### Mean nearest-neighbour distance and surface energy of films with (001) faces

What follows is a table of 15 films with (001) faces with their mean nearest-neighbour distance and surface energy. None of the values is measured. All were calculated at the PET-OMAD-S level using UPET.

| crystal | crystal structure | film | mean nearest-neighbour distance (Å) | surface energy (J/m²) |
|---|---|---|---|---|
| InBi(001) | P4/nmm | 14.6 Å | 3.072 | 0.244 |
| Al5Cd(001) | P2/m | 7.2 Å | 2.880 | 0.928 |
| MgAl4(001) | C2/m | 6.2 Å | 2.873 | 1.155 |
| Ag(001) | fcc | 18.2 Å | 2.851 | 1.159 |
| CaSi(001) | Cmcm | 7.7 Å | 2.707 | 0.900 |
| Ga(001) | Cmce | 6.7 Å | 2.667 | 0.620 |
| ZnBi(001) | Pbca | 12.4 Å | 2.646 | 0.174 |
| V4W3(001) | I4/mmm | 10.6 Å | 2.566 | 3.812 |
| VSi2(001) | Fddd | 6.2 Å | 2.461 | 2.222 |
| WP(001) | Pnma | 6.2 Å | 2.438 | 2.352 |
| Be3Cu(001) | C2/m | 6.4 Å | 2.169 | 2.155 |
| NbC(001) | rock salt | 4.4 Å | 2.099 | 1.605 |
| ZrTi2N3(001) | Immm | 9.2 Å | 2.085 | 3.191 |
| MgTa2O6(001) | P4_2/mnm | 13.8 Å | 1.926 | 2.246 |
| AlGaO3(001) | C2/m | 5.5 Å | 1.896 | 1.871 |

The surface energy and the mean nearest-neighbour distance tend to run against each other. Where the surface energy is higher, the mean nearest-neighbour distance is mostly smaller. V4W3(001) does not fit this tendency: its surface energy is higher than that of AlGaO3(001) (3.812 J/m² against 1.871 J/m²), yet its mean nearest-neighbour distance is larger (2.566 Å against 1.896 Å).